## Minimum direct gap and mean nearest-neighbour distance for crystals of space group R-3

For 9 crystals of space group R-3 I ran r2SCAN calculations in VASP. The table shows the resulting minimum direct gap and mean nearest-neighbour distance. The mean atomic mass column comes straight from the chemical formula, not from the calculations.

```
crystal	minimum direct gap (eV)	mean nearest-neighbour distance (Å)	mean atomic mass (u)
Na3YCl6	6.0	2.675	37.1
LiBiO3	1.9	2.092	52.8
BaSnF6	6.3	2.083	46.3
CsSbF6	6.3	2.047	46.1
Cu2WSnO6	0.8	1.965	52.6
CdTiO3	3.6	1.958	41.7
Li2MoGeO6	2.9	1.904	27.8
CsAuC2N2	3.7	1.637	63.7
LaScB2O6	5.3	1.561	30.1
```

The mean minimum direct gap is 2.9 eV among the 5 crystals that contain oxygen, against 5.6 eV among those that don't. I can't see any clear relation between the minimum direct gap and the mean atomic mass in this table. Calculations of this kind don't tell you whether all of these crystals can actually be made, and some of them exist only on paper.